### Comparing minimum direct gaps across crystals of space group C2/m

This table lists the minimum direct gaps of 11 crystals of space group C2/m. The values were calculated with LDA in VASP. The structures used here come from an earlier relaxation with r2SCAN. The mean atomic mass depends only on the chemical formula. It is therefore not a calculated property.

```
crystal      mean atomic mass (u)  minimum direct gap (eV)
ZrO2                        41.07                     4.54
YNbO4                       40.97                     3.84
Ca3V2O8                     26.93                     3.51
Si3SnO8                     27.58                     3.43
LaCO                        55.64                     2.90
YAl4N5                      26.69                     2.19
YGa4N5                      43.78                     1.57
GaInCu2O4                   46.95                     0.77
YIn4N5                      61.82                     0.55
SiGe3                       61.49                     0.42
SnPb3Te2Se2                144.18                     0.25
```

In most cases, a larger minimum direct gap goes with a lower mean atomic mass. The trend does not hold for ZrO2 and YAl4N5. ZrO2 has a minimum direct gap of 4.54 eV, while YAl4N5 has 2.19 eV. However, ZrO2 has a mean atomic mass of 41.07 u, which is higher than the 26.69 u of YAl4N5. A mean minimum direct gap of 3.17 eV is found for the 6 crystals that contain oxygen. The remaining crystals give a mean of 1.00 eV.